Listed are 9 crystals of space group P-3m1 and their density, bulk modulus and formation energy. The calculations used PBE and were carried out in VASP 6.6.1. The mean atomic mass is given for reference. It is derived from the formula, not computed.

```
crystal     mean atomic mass (u)  density (g/cm³)  bulk modulus (GPa)  formation energy (eV/atom)
CsTlI2                       148             4.67                10.6                       -1.19
KInBr2                        78             3.43                14.7                       -1.26
ScGaAu2Se4                   103             6.63                51.2                       -0.66
SiGe                          50             3.81                73.9                        0.03
Sr2CaO3                       44             4.43                90.2                       -2.79
SrMg2N2                       33             3.72                93.1                       -0.71
BeAl2Ni3                      40             5.92               162.7                       -0.55
Al3Ni2Rh                      50             6.57               169.5                       -0.77
Sc2AlN3                       26             4.18               211.1                       -1.62
```

The formation energy is highest for SiGe, at 0.03 eV/atom, and lowest for Sr2CaO3, at -2.79 eV/atom. The formation energy does not follow the density in any consistent way here.